For 11 crystals that contain carbon, the densities of states near the Fermi level were calculated with LDA using SIESTA, and the results are given below. The calculations used crystal structures that had been relaxed beforehand with PBE. The mean atomic mass in the table is not a calculated result but follows directly from the formula.

| crystal | DOS within 0.2 eV of the Fermi level (states/eV per atom) | mean atomic mass (u) |
|---|---|---|
| Hf2InC (P6_3/mmc) | 0.249 | 120.95 |
| ZrTa4C5 (C2/m) | 0.289 | 87.51 |
| ZrHf4CN4 (R3m) | 0.306 | 87.32 |
| Zr2Hf2C3N (R3m) | 0.158 | 73.68 |
| HfTiCN (P4/mmm) | 0.311 | 63.09 |
| WSiC2 (P6_3mc) | 0.475 | 58.99 |
| Zr2Si3Sn2C3 (R3m) | 0.529 | 54.02 |
| Nb4CN3 (Pm) | 0.455 | 53.21 |
| ZrNbC2 (R-3m) | 0.322 | 52.04 |
| Sc3NiBC3 (Cm) | 0.398 | 30.05 |
| Sc3FeBC3 (Cm) | 0.542 | 29.69 |

The density of states near the Fermi level and the mean atomic mass tend to move in opposite directions: a higher density of states near the Fermi level usually goes with a lower mean atomic mass. An exception is WSiC2, whose density of states near the Fermi level of 0.475 states/eV per atom is higher than that of ZrNbC2 (0.322 states/eV per atom), while its mean atomic mass, 58.99 u, is higher than that of ZrNbC2, 52.04 u. The highest density of states near the Fermi level belongs to Sc3FeBC3, at 0.542 states/eV per atom, while Zr2Hf2C3N has the lowest, at 0.158 states/eV per atom. Taking the 4 crystals that contain hafnium separately, their mean density of states near the Fermi level is 0.256 states/eV per atom, compared with 0.430 states/eV per atom for the remaining crystals.